I ran HSE06 calculations in the unnamed code for 7 crystals that contain oxygen, and the table gives the band gap and mean nearest-neighbour distance that came out of them.

| crystal | structure | band gap (eV) | mean nearest-neighbour distance (Å) |
|---|---|---|---|
| TiO | P-62m | 0.00 | 1.996 |
| BaSrTi2O6 | R3m | 3.84 | 2.038 |
| RbNbO3 | P4mm | 3.10 | 2.082 |
| Na2BiSbO4 | C2 | 2.21 | 2.096 |
| ZnO | rock salt | 2.71 | 2.137 |
| ZrO2 | fluorite | 5.02 | 2.195 |
| Ba2CeRuO6 | Fm-3m | 0.00 | 2.202 |

I find the largest mean nearest-neighbour distance for Ba2CeRuO6, 2.202 Å, and the smallest for TiO, 1.996 Å. If I sort the crystals by band gap, the mean nearest-neighbour distances show no clear pattern along the list.